# Calculated band gap, ionisation energy and electron affinity for films that contain sulfur

Listed below are 10 films that contain sulfur with their band gap, ionisation energy and electron affinity. All values were calculated with HSE06 in VASP. All structures used here had first been relaxed with PBEsol.

| crystal | crystal structure | film | band gap (eV) | ionisation energy (eV) | electron affinity (eV) |
|---|---|---|---|---|---|
| GeS2(110) | I-42d | 7.9 Å | 3.00 | 7.36 | 4.4 |
| AlAgS2(110) | I-42d | 9.9 Å | 3.14 | 6.78 | 3.6 |
| Zn3CdHgS5(11-20) | R3m | 7.8 Å | 2.72 | 6.61 | 3.9 |
| Mg5Se2S3(010) | Cm | 6.1 Å | 3.78 | 6.60 | 2.8 |
| HgS(11-20) | wurtzite | 4.2 Å | 2.40 | 6.18 | 3.8 |
| InS(001) | Pnnm | 7.9 Å | 2.03 | 5.93 | 3.9 |
| In2TeS(100) | Pmn2_1 | 8.4 Å | 1.40 | 5.79 | 4.4 |
| Ge2SnS3(11-20) | P3m1 | 3.8 Å | 1.68 | 5.27 | 3.6 |
| Pb3TeSeS(100) | I4mm | 4.4 Å | 1.93 | 5.19 | 3.3 |
| Ge2TeS(010) | Cm | 8.0 Å | 1.21 | 5.10 | 3.9 |

The band gap is largest for Mg5Se2S3(010) (3.78 eV) and smallest for Ge2TeS(010) (1.21 eV). A tendency can be seen for the ionisation energy to be higher where the band gap is larger. An exception is seen with Mg5Se2S3(010) and GeS2(110): Mg5Se2S3(010) has the larger band gap (3.78 eV against 3.00 eV), yet its ionisation energy (6.60 eV) is lower than that of GeS2(110) (7.36 eV). Likewise, Pb3TeSeS(100) does not follow the tendency when set beside In2TeS(100). At 1.93 eV, its band gap is larger than the 1.40 eV of In2TeS(100), while its ionisation energy (5.19 eV) is lower than that of In2TeS(100) (5.79 eV). Averaged over the 3 crystals that contain tellurium, the band gap comes to 1.51 eV. The other crystals give a mean of 2.68 eV.